Computed values of density of states near the Fermi level and volume per atom in crystals that contain molybdenum

The workflow computed density of states near the Fermi level and volume per atom for 17 crystals that contain molybdenum. It used PBEsol as the method and GPAW 26.7.0 as the program. The results are collected in the following table.

```
crystal	DOS within 0.2 eV of the Fermi level (states/eV per atom)	volume per atom (Å³)
W3Mo3B2P2 (Amm2)	0.549	12.6
TiAl6Mo (P4/mmm)	0.364	15.1
Mo3Si (Fm-3m)	0.702	14.5
WMo (P2/m)	0.525	15.5
GaMo3 (Pm-3n)	0.449	14.8
NbMo (P2/m)	0.613	16.3
NiMo (P4/mmm)	1.062	12.7
NbPt6Mo (P-6m2)	0.586	15.2
TaWMoSi6 (Cm)	0.254	13.7
Nb2Mo2P3C (P3m1)	0.306	13.7
NiPd2Mo2Si4 (P3m1)	0.495	15.4
RuMo3 (P2_1/m)	0.936	15.0
VMoSi3Ge (Amm2)	0.363	13.4
MoB (Cmcm)	0.445	10.2
HfMoC2 (P4/mmm)	0.402	11.1
TaCo4Mo (F-43m)	1.725	12.0
HfNiMo (Imma)	1.101	15.5
```

Knowing the volume per atom of a crystal in this table says little about its density of states near the Fermi level. For NiPd2Mo2Si4 the volume per atom is 15.4 Å³, and for HfNiMo it is 15.5 Å³. These are close. The density of states near the Fermi level is 0.495 states/eV per atom and 1.101 states/eV per atom, which is a clear difference. Of all crystals in the table, NbMo has the largest volume per atom, with 16.3 Å³. MoB has the smallest, with 10.2 Å³.